**Lattice parameter c, density and volume per atom for a set of crystals of space group P-42m that contain phosphorus**

Using tblite with GFN1-xTB, we obtained the lattice parameter c, density and volume per atom of 8 crystals of space group P-42m that contain phosphorus, listed below. The mean atomic mass is not a calculated result but follows directly from the formula.

| crystal | mean atomic mass (u) | c (Å) | density (g/cm³) | volume per atom (Å³) |
|---|---|---|---|---|
| B4As2PN | 29.8 | 4.409 | 4.513 | 10.9 |
| B4SbAs2P | 43.2 | 4.775 | 5.280 | 13.6 |
| Al4As2PN | 37.8 | 5.291 | 3.329 | 18.9 |
| Al4SbAs2P | 51.3 | 5.654 | 3.808 | 22.4 |
| AlGa2InP4 | 50.6 | 5.691 | 3.679 | 22.9 |
| AlGaIn2P4 | 56.3 | 5.763 | 3.918 | 23.9 |
| Ga4SbAsP2 | 67.2 | 5.782 | 4.582 | 24.3 |
| In4AsP2N | 76.3 | 5.795 | 5.216 | 24.3 |

The 3 crystals that contain indium have a mean volume per atom of 23.7 Å³, compared with 18.0 Å³ for the rest. Crystals with a larger volume per atom tend to have a larger lattice parameter c as well.